The following density of states near the Fermi level and change in volume per atom of 16 point defects in crystals that contain silicon were calculated with the unnamed plane-wave code at the r2SCAN level.

| crystal | crystal structure | defect | DOS within 0.4 eV of the Fermi level (states/eV per atom) | change in volume (%) |
|---|---|---|---|---|
| Si4Ge3C | Cm | B-doped, cell of 32 atoms | 0.1 | 0.6 |
| Si2GeSnC2 | P3m1 | In-doped, cell of 36 atoms | 0.1 | 1.2 |
| WSi2 | I4/mmm | Na-doped, cell of 48 atoms | 0.1 | 1.0 |
| ZnSiAs2 | R3m | 7.69% Ga | 0.1 | 0.2 |
| Si2Sn | C2/m | 12.5% As | 0.2 | −1.3 |
| HfSi2 | Cmcm | 12.5% Ga | 0.2 | 1.1 |
| BaMg2Zn2Si3 | P-4m2 | Cs-doped, cell of 32 atoms | 0.2 | 1.1 |
| TaSi4C5 | P3m1 | Ga-doped, cell of 70 atoms | 0.2 | 0.5 |
| SiGe5Sn2 | R3m | 25% Bi | 0.2 | 3.0 |
| HfSi | Pnma | 25% Nb | 0.3 | −2.5 |
| NiSi | P2_13 | 12.5% Al | 0.4 | 6.6 |
| Nb2Si3C5 | Imm2 | 10% B | 0.4 | 1.6 |
| Ti2MoSi2 | P4/mbm | Cr-doped, cell of 30 atoms | 0.5 | −0.8 |
| Ta2Si | I4/mcm | 6.25% As | 0.5 | 0.3 |
| Ti4Si3Ge | Fmmm | 16.7% As | 0.5 | 3.2 |
| Fe11Si5 | Pm-3m | 5% Sb | 0.8 | 1.4 |

The change in volume per atom of NiSi with 12.5% Al, 6.6 %, is the largest change in volume per atom listed, while that of HfSi with 25% Nb, −2.5 %, is the smallest change in volume per atom. Sorting by density of states near the Fermi level does not bring the changes in volume per atom into any clear order.